**Crystals that contain tantalum, density of states near the Fermi level and mean nearest-neighbour distance from calculation**

This table gives density of states near the Fermi level and mean nearest-neighbour distance for 10 crystals that contain tantalum, all values calculated with r2SCAN+SOC in the unnamed plane-wave code.

```
crystal              DOS within 0.2 eV of the Fermi level (states/eV per atom)  mean nearest-neighbour distance (Å)
TaW (Fd-3m)                                                               0.75                                 2.79
TaAl2 (P6_222)                                                            0.59                                 2.71
TiTa2Ru3 (P4/mmm)                                                         0.86                                 2.69
Ta6RhIr (Pm-3)                                                            0.39                                 2.64
TaBe2 (cubic Laves)                                                       0.53                                 2.43
Zr3TaC4 (Pm-3m)                                                           0.19                                 2.32
ZrTa2C3 (P-3m1)                                                           0.27                                 2.25
TaNb3C4 (Pm-3m)                                                           0.35                                 2.24
HfTaWC3 (Imm2)                                                            0.33                                 2.22
TaMoCN (Pmm2)                                                             0.09                                 2.21
```

The density of states near the Fermi level broadly follows the mean nearest-neighbour distance: crystals whose mean nearest-neighbour distance is larger mostly have a higher density of states near the Fermi level. Zr3TaC4 departs from this: its mean nearest-neighbour distance is larger than that of TaNb3C4 (2.32 Å against 2.24 Å), yet its density of states near the Fermi level is lower (0.19 states/eV per atom against 0.35 states/eV per atom).